# Data memo: lattice parameter b and minimum direct gap of crystals of space group Pm that contain sulfur

For each of 8 crystals of space group Pm that contain sulfur, the lattice parameter b and minimum direct gap were calculated with PBE+D3(BJ) using VASP and are given in the table below.

```json
[
  {"crystal": "Bi4Te3Se2S", "b (Å)": 4.25, "minimum direct gap (eV)": 0.62},
  {"crystal": "Sb4S4I3Br", "b (Å)": 4.03, "minimum direct gap (eV)": 1.49},
  {"crystal": "Al4Se3S", "b (Å)": 3.69, "minimum direct gap (eV)": 1.22},
  {"crystal": "GeSnSe2S2", "b (Å)": 3.63, "minimum direct gap (eV)": 0.37},
  {"crystal": "Li2H2SO", "b (Å)": 3.60, "minimum direct gap (eV)": 3.54},
  {"crystal": "Mo4Te2Se5S", "b (Å)": 3.31, "minimum direct gap (eV)": 1.01},
  {"crystal": "Mo4Te3SeS4", "b (Å)": 3.29, "minimum direct gap (eV)": 0.99},
  {"crystal": "W3MoSe3S5", "b (Å)": 3.20, "minimum direct gap (eV)": 1.19}
]
```

No clear relation between the lattice parameter b and the minimum direct gap is apparent in these data. The lattice parameter b ranges from 3.20 Å for W3MoSe3S5 to 4.25 Å for Bi4Te3Se2S.